For 8 point defects in crystals that contain phosphorus, the change in volume per atom and distance to the site's neighbours were calculated with PBEsol. The calculations were done in Quantum ESPRESSO. The table shows the results.

\begin{tabular}{lrrrr}
\hline
crystal & crystal structure & defect & change in volume (\%) & mean distance to neighbours (Å) \\
\hline
Ba3Sr3P4O16 & C2/m & F-doped, cell of 26 atoms & 2.5 & 2.39 \\
TaNb5As3P3 & C2 & Se-doped, cell of 36 atoms & 0.6 & 2.59 \\
InP & zinc blende & Re-doped, cell of 32 atoms & -1.7 & 2.29 \\
AlGa2As2P & I-4m2 & Si-doped, cell of 30 atoms & -0.3 & 2.38 \\
Al2PN & R3m & 25\% Si & -3.1 & 1.77 \\
GaIn4P5 & R3m & 20\% Si & 1.4 & 2.51 \\
AlIn2P3 & P-3m1 & Ge-doped, cell of 24 atoms & 0.3 & 2.57 \\
Fe3PO7 & R3m & 7.14\% F & -1.8 & 2.09 \\
\hline
\end{tabular}

Among these crystals, the distance to the site's neighbours is largest for Se-doped TaNb5As3P3, with 2.59 Å. It is smallest for Al2PN with 25% Si, with 1.77 Å. Crystals with a larger distance to the site's neighbours tend to have a larger change in volume per atom as well. This is a general trend and not a strict rule. Comparing Se-doped TaNb5As3P3 and F-doped Ba3Sr3P4O16 shows an exception. The distance to the site's neighbours is larger for Se-doped TaNb5As3P3 (2.59 Å) than for F-doped Ba3Sr3P4O16 (2.39 Å). The change in volume per atom, however, is smaller for Se-doped TaNb5As3P3 (0.6 %) than for F-doped Ba3Sr3P4O16 (2.5 %).